# Results for point defects in crystals that contain antimony: defect formation energy and maximum gap near the Fermi level

My calculations with PBEsol in VASP gave the defect formation energy and maximum gap near the Fermi level of the 15 point defects in crystals that contain antimony shown in the table.

```json
[
  {"crystal": "Ca4SbPO", "crystal structure": "I4mm", "defect": "O vacancy, cell of 34 atoms", "defect formation energy (eV)": 6.56, "max. gap near the Fermi level (eV)": 0.758},
  {"crystal": "Li2TaSbO6", "crystal structure": "R3", "defect": "Li vacancy (site 1 of 2), cell of 39 atoms", "defect formation energy (eV)": 5.22, "max. gap near the Fermi level (eV)": 3.062},
  {"crystal": "Al2Ga2SbAs3", "crystal structure": "Amm2", "defect": "As vacancy (site 2 of 2), cell of 47 atoms", "defect formation energy (eV)": 3.44, "max. gap near the Fermi level (eV)": 0.356},
  {"crystal": "NaSbO2", "crystal structure": "C2/c", "defect": "Na vacancy, cell of 31 atoms", "defect formation energy (eV)": 3.13, "max. gap near the Fermi level (eV)": 1.302},
  {"crystal": "Al6Sb3AsP2", "crystal structure": "Pmm2", "defect": "Al vacancy (site 6 of 6), cell of 47 atoms", "defect formation energy (eV)": 2.93, "max. gap near the Fermi level (eV)": 0.297},
  {"crystal": "BiSbO4", "crystal structure": "Cmmm", "defect": "O vacancy (2-fold site), cell of 23 atoms", "defect formation energy (eV)": 2.61, "max. gap near the Fermi level (eV)": 1.374},
  {"crystal": "YNiSb", "crystal structure": "half-Heusler", "defect": "Ne interstitial, cell of 25 atoms", "defect formation energy (eV)": 2.08, "max. gap near the Fermi level (eV)": 0.227},
  {"crystal": "Ta2NbSbO10", "crystal structure": "Cm", "defect": "O vacancy (site 1 of 8), cell of 27 atoms", "defect formation energy (eV)": 2.06, "max. gap near the Fermi level (eV)": 2.277},
  {"crystal": "InAlSb2", "crystal structure": "R3m", "defect": "In vacancy, cell of 27 atoms", "defect formation energy (eV)": 2.06, "max. gap near the Fermi level (eV)": 0.284},
  {"crystal": "Sb2Se3", "crystal structure": "–", "defect": "Sb-on-Se antisite (3-fold site), sheet, cell of 35 atoms", "defect formation energy (eV)": 1.78, "max. gap near the Fermi level (eV)": 0.461},
  {"crystal": "Al3SbAs2", "crystal structure": "Imm2", "defect": "As-on-Al antisite (next to 2 As and 2 Sb), cell of 30 atoms", "defect formation energy (eV)": 1.74, "max. gap near the Fermi level (eV)": 0.290},
  {"crystal": "BiSbTe2Se", "crystal structure": "–", "defect": "Te vacancy (next to 1 Bi and 2 Sb), sheet, cell of 19 atoms", "defect formation energy (eV)": 1.43, "max. gap near the Fermi level (eV)": 0.403},
  {"crystal": "Bi2Sb2Te5Se", "crystal structure": "–", "defect": "Se-on-Bi antisite (next to 1 Se and 5 Te), sheet, cell of 20 atoms", "defect formation energy (eV)": 1.27, "max. gap near the Fermi level (eV)": 0.247},
  {"crystal": "ScSbTe2Se", "crystal structure": "–", "defect": "Se-on-Sb antisite, sheet, cell of 35 atoms", "defect formation energy (eV)": 1.02, "max. gap near the Fermi level (eV)": 0.638},
  {"crystal": "CaSbAsO6", "crystal structure": "P312", "defect": "Ca interstitial, cell of 28 atoms", "defect formation energy (eV)": -0.70, "max. gap near the Fermi level (eV)": 1.718}
]
```

Comparing the defect formation energy with the maximum gap near the Fermi level, I did not see a consistent pattern in these crystals. The defect energies are for neutral defects, with atoms taken from or added to the pure elements.